# Elastic constant C12 and minimum optical phonon frequency of crystals that contain sodium

Listed are 8 crystals that contain sodium and their elastic constant C12 and minimum optical phonon frequency. The calculations used PET-OMat-S and were carried out in UPET 0.3.1.

| crystal | C12 (GPa) | min. optical phonon at Γ (cm⁻¹) |
|---|---|---|
| NaLaPt10 (P6/mmm) | 113.2 | 37.02 |
| NaGe5 (P-42_1m) | 40.0 | 31.81 |
| Na2Al2SiSn (P4mm) | 27.5 | 74.94 |
| Na2Al2SiGe (P4mm) | 27.4 | 94.84 |
| Na2LiSn (P6_3/mmc) | 20.4 | 45.77 |
| Na3TaS4 (I-43m) | 12.5 | 47.96 |
| Na3NbS4 (I-43m) | 12.4 | 51.08 |
| Na4HgAs2 (R-3m) | 10.1 | 35.84 |

Na2Al2SiGe has the highest minimum optical phonon frequency in the table, 94.84 cm⁻¹. The lowest minimum optical phonon frequency belongs to NaGe5, at 31.81 cm⁻¹. Knowing the elastic constant C12 of a crystal here says little about its minimum optical phonon frequency.